Defect formation energy and density of states near the Fermi level of point defects in crystals that contain tin, calculated values

The table below lists the defect formation energy and density of states near the Fermi level of 16 point defects in crystals that contain tin. I calculated all values with r2SCAN in VASP.

| crystal | crystal structure | defect | defect formation energy (eV) | DOS within 0.4 eV of the Fermi level (states/eV per atom) |
|---|---|---|---|---|
| Si5Ge2SnC4 | Cm | Si interstitial, cell of 25 atoms | 3.68 | 0.110 |
| AgPd2Sn | P4/mmm | He interstitial, cell of 33 atoms | 2.77 | 0.439 |
| SiGe7Sn2 | Cm | Sn vacancy (next to 4 Ge), cell of 29 atoms | 2.72 | 0.213 |
| Cu6SnO8 | Fm-3m | O vacancy, cell of 29 atoms | 2.23 | 0.433 |
| SiGeSn2 | P3m1 | Ge vacancy (next to 4 Si), cell of 31 atoms | 1.99 | 0.200 |
| Si2Ge7Sn5 | R3m | H interstitial, cell of 43 atoms | 1.86 | 0.128 |
| Ge2Sn3 | R-3m | Sn vacancy (next to 4 Sn), cell of 29 atoms | 1.54 | 0.231 |
| TaSn2 | I4/mcm | Sn-on-Ta antisite, cell of 24 atoms | 0.93 | 0.517 |
| Au5Sn | R32 | Sn vacancy, cell of 23 atoms | 0.67 | 0.294 |
| Mn2AlGaSn2 | P4mm | Sn-on-Ga antisite, cell of 24 atoms | 0.61 | 0.452 |
| Ag4SnBi | F-43m | H interstitial, cell of 25 atoms | 0.49 | 0.312 |
| SiGe2Sn | P3m1 | Si-on-Ge antisite (site 4 of 4), cell of 32 atoms | 0.09 | 0.159 |
| AlCu3Ag3Sn | Pm | Al-on-Cu antisite (site 3 of 3), cell of 32 atoms | -0.06 | 0.252 |
| Ga2Ag9Sn | P-3m1 | O interstitial, cell of 37 atoms | -1.15 | 0.289 |
| Sn | diamond | O interstitial, cell of 33 atoms | -1.41 | 0.052 |
| Si2GeSnC2 | P3m1 | Si-on-Sn antisite (site 2 of 2), cell of 36 atoms | -1.48 | 0.101 |

The defect formation energy is highest for the Si interstitial in Si5Ge2SnC4, with 3.68 eV, and lowest for the Si-on-Sn antisite in Si2GeSnC2, with -1.48 eV. Knowing the density of states near the Fermi level of a crystal in this table tells me little about its defect formation energy. I treat the defects as neutral and take the pure elements as the source and sink of exchanged atoms.